For 8 crystals with the Heusler structure, the table reports the maximum zone-centre phonon frequency without LO shift and lattice parameter a, computed at the LDA level in SIESTA 5.4.2.

| crystal | max. phonon at Γ, no LO shift (cm⁻¹) | a (Å) |
|---|---|---|
| CsNa2As | 146.86 | 7.538 |
| Li2MgPb | 342.56 | 6.663 |
| Sc2ZnIr | 272.90 | 6.373 |
| LiGa2Au | 302.82 | 6.252 |
| NbPtRu2 | 153.54 | 6.175 |
| NbAlRu2 | 313.86 | 6.099 |
| LiAl2Cu | 445.96 | 5.930 |
| Al2CoPt | 348.54 | 5.859 |

In general, a higher maximum zone-centre phonon frequency without LO shift is accompanied by a smaller lattice parameter a, with some exceptions. One case that departs from this is Li2MgPb, whose maximum zone-centre phonon frequency without LO shift of 342.56 cm⁻¹ exceeds the 153.54 cm⁻¹ of NbPtRu2, while its lattice parameter a of 6.663 Å is larger than the 6.175 Å of NbPtRu2.